The following table holds 6 crystals of space group F-43m together with their density, maximum zone-centre phonon frequency without LO shift and lattice parameter a, all calculated by me with optB86b-vdW in VASP.

| crystal | density (g/cm³) | max. phonon at Γ, no LO shift (cm⁻¹) | a (Å) |
|---|---|---|---|
| ZrSiO4 | 2.147 | 1043.31 | 8.277 |
| HfSiO4 | 3.228 | 1064.38 | 8.227 |
| LiMgHgPd | 8.301 | 340.55 | 6.469 |
| LiMgAuPd | 8.727 | 361.77 | 6.339 |
| Li2CdIr | 8.521 | 371.63 | 6.285 |
| Li2ZnIr | 8.457 | 427.01 | 5.974 |

The density and the lattice parameter a tend to move in opposite directions: where the density is higher, the lattice parameter a is mostly smaller. The tendency does not hold for LiMgAuPd and Li2ZnIr: although the density of LiMgAuPd (8.727 g/cm³) is higher than that of Li2ZnIr (8.457 g/cm³), the lattice parameter a of LiMgAuPd (6.339 Å) is larger than that of Li2ZnIr (5.974 Å). Among these crystals, the density of LiMgAuPd is highest, at 8.727 g/cm³, while that of ZrSiO4 is lowest, at 2.147 g/cm³.